For 14 single layers, the ionisation energy, electron affinity and minimum direct gap were calculated in VASP at the rev-vdW-DF2 level and are listed below.

```
crystal   ionisation energy (eV)  electron affinity (eV)  minimum direct gap (eV)
LiHO                       5.258                     1.6                    3.681
BaSnF4                     5.770                     1.8                    4.485
AlHO2                      5.752                     1.8                    3.927
SnPHO3                     6.311                     2.3                    4.131
CdH2O2                     4.626                     2.5                    2.125
MgSn2O3                    4.966                     2.9                    2.181
GeC                        4.995                     3.0                    2.035
SnTe                       4.742                     4.1                    0.952
PbPTe3                     5.303                     4.3                    1.091
PbBi2Te4                   5.582                     4.6                    1.256
BiIO                       6.444                     4.9                    1.903
PtSnS4                     6.255                     5.1                    1.702
SbBrO                      6.965                     5.2                    2.718
TlAuI4                     6.111                     5.4                    0.735
```

Where electron affinity is larger, minimum direct gap is usually smaller. Against the tendency, SbBrO shows a larger electron affinity than SnTe (5.2 eV vs. 4.1 eV), while its minimum direct gap is larger (2.718 eV vs. 0.952 eV).